A survey of crystals that contain hydrogen: computed volume per atom and formation energy

The table below collects the volume per atom and formation energy of 14 crystals that contain hydrogen, all of which were calculated at the PET-MAD-S 1.6 level with UPET.

```
crystal	structure	volume per atom (Å³)	formation energy (eV/atom)
CuBiH4	R-3m	10.259	0.6027
ZnBe2H6	C222	10.273	0.0141
ZrHf2SnH8	R-3m	10.086	-0.2476
Sr4H3F5	P-43m	16.170	-2.9175
BaAlAuH6	F-43m	12.827	-0.1529
BaAlGeH	P3m1	21.516	-0.6410
AlGaInH9	P3m1	11.352	0.2021
MgCuH3F	Amm2	9.521	-0.6705
Li2HN	R3m	8.266	-0.5009
ZnGe2H6	I4/mmm	9.385	0.6276
Li4RhH4	I4/m	8.729	-0.4440
YScAg2H8	I-4	10.368	-0.2461
LiAlH4	P-43m	10.835	-0.1101
Cs2LiGaH6	P-3m1	16.299	-0.2303
```

The highest formation energy in the set belongs to ZnGe2H6 (0.6276 eV/atom), and the lowest to Sr4H3F5 (−2.9175 eV/atom). Across the table, the volume per atom and the formation energy appear largely unrelated.

These calculations leave open whether each of the crystals can be made, and several of them have so far existed only on paper.